**Computed elastic constant C44 and bulk modulus for crystals that contain indium**

For 17 crystals that contain indium, the table gives the elastic constant C44 and bulk modulus as obtained from PBE calculations carried out with the unnamed code.

```
crystal      structure  C44 (GPa)  bulk modulus (GPa)
In2CdSe4           I-4         20                24.4
Sc4InN5         I4/mmm        144               189.0
InAs       zinc blende         33                48.4
YSc2InN4           R3m         91               176.6
ScIn3C3       P6_3/mmc         66               111.5
In4Cu           I4/mmm          0                41.1
Sc3InC           Pm-3m         80                98.2
ScInO3             R3c         67               161.1
AlInCdO4           R3m         27               146.8
ScIn3       Cu3Au type         21                55.9
Sc3InN           Pm-3m         84               105.8
AlGaIn2P4         P3m1         31                67.8
Al3InO6            R-3         86               203.2
TiIn2MoO6       P4/mmm         64               164.5
Sc3InN4         I4/mmm        147               187.7
In2HgS4          P-42m         21                31.4
GaIn3O6            R-3         48               122.8
```

As a rule, though not always, a crystal with a higher bulk modulus also has a higher elastic constant C44. An exception is found in AlInCdO4 and Sc3InC, where the crystal with the higher bulk modulus, AlInCdO4 (146.8 GPa against 98.2 GPa), has the lower elastic constant C44, 27 GPa against 80 GPa. If we separate the 4 crystals that contain nitrogen from the others, their mean elastic constant C44 is 116 GPa against 43 GPa.

Not all of these crystals are necessarily possible to make, and calculations like these do not settle the matter. Some of them exist only on paper.